Crystals of three elements: Young's moduli

The table below lists the Young's moduli of 12 crystals of three elements, calculated with MACE-MPA-0+D3(BJ) in MACE. The mean atomic mass is not a result of the calculations. It follows directly from the formula.

```
crystal                    mean atomic mass (u)  Young's modulus (GPa)
Si5SnC6 (P3m1)                            27.60                  331.1
Mg4Zn3O7 (Imm2)                           28.95                  238.0
Si3SnC4 (P-43m)                           31.38                  285.5
Sc3InN4 (Cmmm)                            38.21                  352.2
YScN2 (P-4m2)                             40.47                   83.7
SiSn3O8 (Immm)                            42.68                  232.9
Ce3HfO8 (C2/m)                            60.57                  179.2
GaBiO3 (cubic perovskite)                 65.34                  221.9
Ca4TeSe3 (Cm)                             65.60                   15.1
AlGaSe3 (C2/m)                            66.72                   68.8
Sn2Se3S (P3m1)                            84.40                   44.7
W4Te3Se5 (Cm)                            126.08                   90.7
```

Sc3InN4 has the highest Young's modulus in the table, 352.2 GPa, and Ca4TeSe3 the lowest, 15.1 GPa. In most cases, the crystal with the higher mean atomic mass has the lower Young's modulus. An example that does not fit is GaBiO3, whose mean atomic mass (65.34 u) is higher than that of YScN2 (40.47 u), although its Young's modulus (221.9 GPa) is higher than that of YScN2 (83.7 GPa). If we take only the 4 crystals that contain selenium, the mean Young's modulus is 54.8 GPa, compared with 240.6 GPa for the remaining ones.